Calculations with PET-OMat-S+D3(BJ) in UPET gave the substitution energy, distance to the site's neighbours and change in volume per atom of the 10 point defects in crystals that contain scandium shown below.

```
crystal    crystal structure                      defect  substitution energy (eV)  mean distance to neighbours (Å)  change in volume (%)
YSc2InN4                Pmmm  Ge-doped, cell of 32 atoms                      0.57                            2.160                  -1.7
ScAlN2                    Cm  Ti-doped, cell of 24 atoms                      0.54                            1.942                  -1.3
ScZnAlO4                 R3m  Cu-doped, cell of 28 atoms                      2.66                            1.981                  -0.3
Sc3AlN4                 R-3m  Ge-doped, cell of 32 atoms                      3.09                            2.105                   0.3
SrSc2O4                 Cmcm  Lu-doped, cell of 42 atoms                     -0.26                            2.210                   0.9
ScN              zinc blende  Al-doped, cell of 32 atoms                      0.94                            1.942                  -1.9
LaY2Sc3O9                 Cm  Ca-doped, cell of 30 atoms                      3.05                            2.431                   0.6
Y2Sc3GaN6               P3m1  Sr-doped, cell of 48 atoms                      3.64                            2.474                   0.9
Sc2AlGaO6                 R3  Si-doped, cell of 40 atoms                     -1.25                            1.846                  -1.7
ScInSi2O7                 C2  Sn-doped, cell of 44 atoms                      0.93                            2.102                  -0.4
```

Where the distance to the site's neighbours is larger, the change in volume per atom is mostly larger too. Ge-doped YSc2InN4 and Cu-doped ScZnAlO4 depart from this. Ge-doped YSc2InN4 has the larger distance to the site's neighbours (2.160 Å against 1.981 Å), yet its change in volume per atom is smaller (-1.7 % against -0.3 %). The distance to the site's neighbours ranges from 1.846 Å for Si-doped Sc2AlGaO6 to 2.474 Å for Sr-doped Y2Sc3GaN6. Only neutral defects are considered. The pure elements serve as the reservoir for exchanged atoms.